Crystals that contain strontium: Young's modulus, transverse speed of sound and mean nearest-neighbour distance

I calculated the Young's modulus, transverse speed of sound and mean nearest-neighbour distance of 7 crystals that contain strontium with PBEsol, using SIESTA, and put the results in the table below.

```json
[
  {"crystal": "SrB6 (Pm-3m)", "Young's modulus (GPa)": 252.87, "transverse speed of sound (km/s)": 5.53, "mean nearest-neighbour distance (Å)": 1.900},
  {"crystal": "SrCaSn2O6 (P4/mmm)", "Young's modulus (GPa)": 210.56, "transverse speed of sound (km/s)": 3.81, "mean nearest-neighbour distance (Å)": 2.197},
  {"crystal": "SrAg2Se2 (P-3m1)", "Young's modulus (GPa)": 51.19, "transverse speed of sound (km/s)": 1.73, "mean nearest-neighbour distance (Å)": 2.806},
  {"crystal": "SrMgSi (P4/nmm)", "Young's modulus (GPa)": 79.66, "transverse speed of sound (km/s)": 3.28, "mean nearest-neighbour distance (Å)": 2.964},
  {"crystal": "BaSrPCl (P4/mmm)", "Young's modulus (GPa)": 57.96, "transverse speed of sound (km/s)": 2.40, "mean nearest-neighbour distance (Å)": 3.115},
  {"crystal": "BaSrSbCl (P4/mmm)", "Young's modulus (GPa)": 45.63, "transverse speed of sound (km/s)": 2.01, "mean nearest-neighbour distance (Å)": 3.274},
  {"crystal": "SrCa (Pmma)", "Young's modulus (GPa)": 14.51, "transverse speed of sound (km/s)": 1.47, "mean nearest-neighbour distance (Å)": 3.907}
]
```

The Young's modulus ranges from 14.51 GPa for SrCa up to 252.87 GPa for SrB6. Crystals with a higher Young's modulus mostly have a higher transverse speed of sound as well, though not in every case. It doesn't hold for every pair. For SrAg2Se2 I get a Young's modulus of 51.19 GPa and a transverse speed of sound of 1.73 km/s, for BaSrSbCl a Young's modulus of 45.63 GPa and a transverse speed of sound of 2.01 km/s, so SrAg2Se2 has the higher Young's modulus but its transverse speed of sound is lower.